Band gaps of crystals of space group P3m1, calculated

We calculated band gaps for 19 crystals of space group P3m1. The runs used mBJ in VASP. Results are in the table. Geometry relaxation was done with a different method, r2SCAN, before these calculations. The mean atomic mass is not a calculated result. It follows from the formula.

| crystal | mean atomic mass (u) | band gap (eV) |
|---|---|---|
| Al5GaN6 | 24.06 | 4.268 |
| AlGa4BN6 | 33.39 | 3.439 |
| ScAlGa2N4 | 33.43 | 3.764 |
| MgZn3O4 | 35.56 | 2.969 |
| Ga2InBN4 | 40.14 | 1.762 |
| LaScO3 | 46.37 | 4.536 |
| SiGeSn4O8 | 50.25 | 2.056 |
| ZnCdO2 | 52.45 | 1.763 |
| AlIn2P3 | 58.26 | 2.059 |
| Mg3TeSe2 | 59.74 | 2.823 |
| La2Lu2Y2O9 | 63.30 | 4.445 |
| Ga2InAs3 | 79.84 | 0.805 |
| GaInAs2 | 83.60 | 0.576 |
| Ga2InSbAs2 | 87.64 | 0.000 |
| Cd4Hg2SeS5 | 90.84 | 1.035 |
| MgCdTe2 | 97.98 | 2.253 |
| Cd4Te2SeS | 101.98 | 1.335 |
| AlIn2Sb3 | 103.65 | 0.744 |
| Hg3TeSe2 | 147.89 | 0.000 |

Mean band gap: 0.460 eV for the 3 crystals that contain arsenic, 2.453 eV for the rest. In most cases, a larger band gap goes with a lower mean atomic mass.

La2Lu2Y2O9 and Ga2InBN4 do not fit. With 4.445 eV against 1.762 eV, La2Lu2Y2O9 has the larger band gap. Its mean atomic mass, 63.30 u, is nonetheless higher than that of Ga2InBN4, 40.14 u. LaScO3 and AlGa4BN6 are another exception. LaScO3 has the larger band gap (4.536 eV against 3.439 eV), but its mean atomic mass is higher (46.37 u against 33.39 u).